Formation energy and mean nearest-neighbour distance in a set of crystals of three elements

Below are formation energy and mean nearest-neighbour distance for 11 crystals of three elements. They come from calculations with PBEsol, carried out in VASP.

| crystal | formation energy (eV/atom) | mean nearest-neighbour distance (Å) |
|---|---|---|
| SiGe2P4 (P2_1/m) | 0.19 | 2.29 |
| HfZn5Ni (P4/mmm) | -0.19 | 2.52 |
| Nb3WO8 (Cmmm) | -2.47 | 2.00 |
| TaRuP (half-Heusler) | -0.53 | 2.51 |
| Hf2CN (P-6m2) | -1.38 | 2.25 |
| Ti3FeS6 (R-3) | -1.32 | 2.31 |
| CoRuSi (Pm) | -0.46 | 2.34 |
| YSc2N3 (C2/m) | -1.97 | 2.27 |
| Y3Ga4N7 (C2/m) | -0.84 | 2.11 |
| Ti2Ru3W (P4/mmm) | -0.42 | 2.62 |
| Zr4Nb3N7 (C2/m) | -1.65 | 2.20 |

In most pairs of crystals, the one with the larger mean nearest-neighbour distance also has the higher formation energy. The tendency does not hold for TaRuP and SiGe2P4. Although TaRuP has the larger mean nearest-neighbour distance, 2.51 Å compared with 2.29 Å, its formation energy of -0.53 eV/atom is lower than the 0.19 eV/atom of SiGe2P4. For the 3 entries that contain ruthenium, the mean formation energy is -0.47 eV/atom. The remaining entries give -1.20 eV/atom.